Here are Poisson's ratio, Debye temperature and mean nearest-neighbour distance for 12 crystals of two elements. All values come from rev-vdW-DF2 calculations run in Quantum ESPRESSO 7.5.

```
crystal    structure  Poisson's ratio  elastic Debye temperature (K)  mean nearest-neighbour distance (Å)
TlCl            Cmcm             0.35                         107.46                               3.0093
TlI        CsCl type             0.30                         113.02                               3.6423
InCl            Cmcm             0.31                         141.14                               2.8767
PbSe       rock salt             0.26                         201.87                               3.0841
SiSe2          I-42d             0.23                         226.28                               2.3103
SnS             Pnma             0.24                         229.38                               2.6477
WS2             Pa-3             0.33                         353.84                               2.4214
AlN      zinc blende             0.25                         922.55                               1.9040
BP          wurtzite             0.13                        1062.32                               1.9620
SiC      zinc blende             0.16                        1146.15                               1.8961
BN       zinc blende             0.12                        1892.35                               1.5677
BN          wurtzite             0.12                        1895.00                               1.5654
```

Splitting the table: the 3 crystals that contain boron average 0.12 in Poisson's ratio, the rest 0.27. Debye temperature and Poisson's ratio tend to move in opposite directions here: where the Debye temperature is higher, the Poisson's ratio is mostly lower. Not every pair follows it. For WS2 the Debye temperature is 353.84 K and for PbSe it is 201.87 K, but the Poisson's ratio of WS2 (0.33) is higher than that of PbSe (0.26).